Table of substitution energy and maximum gap near the Fermi level for point defects in crystals that contain titanium

For each of 12 point defects in crystals that contain titanium, the table gives the substitution energy and maximum gap near the Fermi level as calculated with r2SCAN in VASP.

\begin{tabular}{lrrrr}
\hline
crystal & crystal structure & defect & substitution energy (eV) & max. gap near the Fermi level (eV) \\
\hline
Ti4Co4SbAs3 & P-43m & Ta-doped, cell of 24 atoms & 1.7 & 1.32 \\
Ti3PbO7 & P2\_1/m & Ge-doped, cell of 44 atoms & 0.8 & 1.82 \\
La2Ti2O7 & Cmc2\_1 & V-doped, cell of 44 atoms & 2.1 & 1.85 \\
PbTiO3 & P4mm & Ge-doped, cell of 40 atoms & 0.8 & 1.92 \\
TiGeO4 & Cmmm & In-doped, cell of 24 atoms & 2.2 & 1.99 \\
TiNiO3 & R-3 & Ga-doped, cell of 40 atoms & -0.7 & 2.02 \\
KLaTi2O6 & P4/mmm & Hf-doped, cell of 40 atoms & -1.1 & 2.33 \\
SrTiO3 & cubic perovskite & Zr-doped, cell of 35 atoms & -0.3 & 2.42 \\
BaCaTi2O6 & Amm2 & Sr-doped, cell of 40 atoms & -0.2 & 2.57 \\
ZrTiO4 & P2/c & Hf-doped, cell of 24 atoms & -0.3 & 3.47 \\
Mg2TiGeO6 & R3 & Si-doped, cell of 40 atoms & -2.9 & 3.77 \\
Zr3TiO8 & I-42m & Hf-doped, cell of 48 atoms & -0.3 & 3.84 \\
\hline
\end{tabular}

The maximum gap near the Fermi level ranges from 1.32 eV for Ta-doped Ti4Co4SbAs3 to 3.84 eV for Hf-doped Zr3TiO8. On the whole, a higher substitution energy goes with a smaller maximum gap near the Fermi level. Compare In-doped TiGeO4 with Ge-doped Ti3PbO7: the substitution energy is 2.2 eV for In-doped TiGeO4 and 0.8 eV for Ge-doped Ti3PbO7, so higher for In-doped TiGeO4, whereas the maximum gap near the Fermi level of In-doped TiGeO4, 1.99 eV, is larger than that of Ge-doped Ti3PbO7, 1.82 eV. Only neutral defects are included, and their energies are stated relative to the pure elements as the source and sink of atoms.